**Calculated net spin moment per atom and density of states near the Fermi level of films with (001) faces**

Listed in this table are 13 films with (001) faces, together with their net spin moment per atom and density of states near the Fermi level. All values were calculated with PBEsol using FLEUR.

```json
[
  {"crystal": "Fe(001)", "crystal structure": "–", "film": "13 Å, Fe at the surface", "net moment per atom (μB)": 2.35, "DOS within 0.2 eV of the Fermi level (states/eV per atom)": 1.17},
  {"crystal": "MnO(001)", "crystal structure": "–", "film": "11 Å, Mn at the surface", "net moment per atom (μB)": 2.34, "DOS within 0.2 eV of the Fermi level (states/eV per atom)": 0.43},
  {"crystal": "Co2NiPt(001)", "crystal structure": "–", "film": "9 Å, Ni at the surface", "net moment per atom (μB)": 1.17, "DOS within 0.2 eV of the Fermi level (states/eV per atom)": 1.33},
  {"crystal": "FeNi2Ru(001)", "crystal structure": "–", "film": "9 Å, Ru at the surface", "net moment per atom (μB)": 1.11, "DOS within 0.2 eV of the Fermi level (states/eV per atom)": 1.30},
  {"crystal": "CrSb2(001)", "crystal structure": "Pnnm", "film": "7.9 Å", "net moment per atom (μB)": 1.04, "DOS within 0.2 eV of the Fermi level (states/eV per atom)": 0.68},
  {"crystal": "FeB(001)", "crystal structure": "Cmcm", "film": "7.4 Å", "net moment per atom (μB)": 0.67, "DOS within 0.2 eV of the Fermi level (states/eV per atom)": 0.79},
  {"crystal": "Ni(001)", "crystal structure": "fcc", "film": "6.9 Å", "net moment per atom (μB)": 0.67, "DOS within 0.2 eV of the Fermi level (states/eV per atom)": 1.78},
  {"crystal": "Fe3NiB4(001)", "crystal structure": "–", "film": "8 Å, Ni at the surface", "net moment per atom (μB)": 0.59, "DOS within 0.2 eV of the Fermi level (states/eV per atom)": 0.68},
  {"crystal": "CoCu2(001)", "crystal structure": "I4/mmm", "film": "22.0 Å", "net moment per atom (μB)": 0.54, "DOS within 0.2 eV of the Fermi level (states/eV per atom)": 0.85},
  {"crystal": "NiPd3(001)", "crystal structure": "C2/c", "film": "8.8 Å", "net moment per atom (μB)": 0.47, "DOS within 0.2 eV of the Fermi level (states/eV per atom)": 1.67},
  {"crystal": "Ni2Rh3(001)", "crystal structure": "–", "film": "9 Å, Ni at the surface", "net moment per atom (μB)": 0.41, "DOS within 0.2 eV of the Fermi level (states/eV per atom)": 1.53},
  {"crystal": "NiCu(001)", "crystal structure": "–", "film": "8 Å, Cu at the surface", "net moment per atom (μB)": 0.14, "DOS within 0.2 eV of the Fermi level (states/eV per atom)": 1.23},
  {"crystal": "HfTiZn(001)", "crystal structure": "–", "film": "11 Å, Hf at the surface", "net moment per atom (μB)": 0.00, "DOS within 0.2 eV of the Fermi level (states/eV per atom)": 1.02}
]
```

At the upper end of the range in density of states near the Fermi level stands Ni(001), with 1.78 states/eV per atom. At the lower end stands MnO(001), with 0.43 states/eV per atom. The values of the density of states near the Fermi level and those of the net spin moment per atom vary independently of one another, as far as this table shows.